## Calculated energy above the bulk and electron affinity of sheets that contain cobalt

Each row of the table belongs to one of 6 sheets that contain cobalt and gives energy above the bulk and electron affinity, calculated with rev-vdW-DF2 in VASP 6.6.1.

| crystal | form | energy above the bulk (J/m²) | electron affinity (eV) |
|---|---|---|---|
| CoPS3 | 2 layers | 0.0 | 5.0 |
| FeCoP2S6 | single layer | 0.3 | 5.2 |
| CoSbS3 | 2 layers | 0.4 | 5.2 |
| CoIrCl6 | 2 layers | 0.2 | 5.5 |
| CrCoS2Br2 | 2 layers | 0.3 | 5.8 |
| CoCl2 | 2 layers | 0.2 | 6.3 |

Here, knowing the energy above the bulk of a crystal says little about its electron affinity. Of the crystals in the table, CoSbS3 has the highest energy above the bulk, 0.4 J/m², and CoPS3 the lowest energy above the bulk, 0.0 J/m².